Below are 12 crystals that contain zirconium. Their formation energy and maximum zone-centre phonon frequency without LO shift come from PBEsol calculations carried out in VASP.

```
crystal    structure  formation energy (eV/atom)  max. phonon at Γ, no LO shift (cm⁻¹)
ZrHf2CN          R3m                      −1.178                                590.92
ZrSnPb2O6      Fm-3m                      −2.021                                813.97
SrCaZr2O6       Cmmm                      −3.367                                758.77
ZrTiMoN3        I4mm                      −1.380                                616.12
Mg2ZrTiO6       I4/m                      −2.843                                885.40
SrZrO3          Imma                      −3.411                                787.83
KCaZrNbO6      F-43m                      −2.964                                886.73
ZrTe2      CdI2 type                      −0.890                                221.31
Ba2ZrGeO6       Amm2                      −2.863                                714.77
ZrHfTi2O8       C222                      −3.346                                843.40
Zr2NiPt       P4/mmm                      −0.645                                226.35
ZrHfN2           R3m                      −1.585                                539.16
```

Crystals with a higher formation energy mostly have a lower maximum zone-centre phonon frequency without LO shift. For Mg2ZrTiO6 and SrCaZr2O6, the formation energy is −2.843 eV/atom and −3.367 eV/atom, and the maximum zone-centre phonon frequency without LO shift is 885.40 cm⁻¹ and 758.77 cm⁻¹. Here the crystal with the higher formation energy has the higher maximum zone-centre phonon frequency without LO shift, against the tendency. Of all entries, KCaZrNbO6 has the highest maximum zone-centre phonon frequency without LO shift (886.73 cm⁻¹) and ZrTe2 has the lowest (221.31 cm⁻¹). The 7 crystals that contain oxygen have a mean maximum zone-centre phonon frequency without LO shift of 812.98 cm⁻¹, the others one of 438.77 cm⁻¹.